## Computed volume per atom, density and formation energy of crystals that contain indium

VASP 6.6.1 was used to compute the volume per atom, density and formation energy of 16 crystals that contain indium with LDA. The table collects the results. No calculation went into the mean atomic mass. The formula determines it.

| crystal | volume per atom (Å³) | mean atomic mass (u) | density (g/cm³) | formation energy (eV/atom) |
|---|---|---|---|---|
| Al2InAsP2 (P3m1) | 22.42 | 50.9 | 3.77 | -0.4246 |
| Al2In2SbAs3 (R3m) | 26.34 | 78.8 | 4.97 | -0.2389 |
| Al2In8Sb3AsP6 (Pm) | 26.60 | 79.9 | 4.99 | -0.1577 |
| Al2In2PN3 (Pmm2) | 14.54 | 44.6 | 5.09 | -0.6382 |
| AlGaIn2Sb3As (Pm) | 29.36 | 95.8 | 5.42 | -0.1202 |
| In3Sb2P (I-4m2) | 30.51 | 103.2 | 5.61 | -0.0900 |
| Cs2InTlF6 (Fm-3m) | 19.60 | 69.9 | 5.92 | -2.7038 |
| GaInAg2Te4 (Aem2) | 30.62 | 113.8 | 6.17 | -0.1735 |
| In4SeSO4 (P-6m2) | 14.85 | 63.4 | 7.09 | -1.3762 |
| InAuSe2 (P3m1) | 26.74 | 117.4 | 7.29 | -0.1912 |
| VInPb2O6 (P4/mmm) | 12.54 | 67.6 | 8.95 | -1.8419 |
| InPb2AsO6 (P4/mmm) | 12.59 | 70.0 | 9.24 | -1.4474 |
| InAu3Se2 (Pmmm) | 23.62 | 143.9 | 10.12 | 0.3457 |
| In3Au2 (P-3m1) | 21.95 | 147.7 | 11.17 | -0.1853 |
| In3Au2Pd2Sn (Amm2) | 18.90 | 133.7 | 11.75 | -0.3529 |
| In2Pt8Se (P4/mmm) | 16.08 | 169.9 | 17.55 | -0.2579 |

At the top for volume per atom stands GaInAg2Te4, with 30.62 Å³. At the bottom stands VInPb2O6, with 12.54 Å³. The volume per atom and the formation energy tend to rise together. Where the volume per atom is larger, the formation energy is usually higher too. Cs2InTlF6 and Al2In2PN3 go against the trend. The volume per atom is 19.60 Å³ for Cs2InTlF6 and 14.54 Å³ for Al2In2PN3. But the formation energy is -2.7038 eV/atom for Cs2InTlF6 and -0.6382 eV/atom for Al2In2PN3, so it is lower for Cs2InTlF6. 3 crystals in the table contain oxygen. Their mean volume per atom is 13.33 Å³. For the rest, it is 23.64 Å³.

Not every crystal here may be possible to make. Calculations of this kind cannot settle that, and some of these crystals exist only on paper.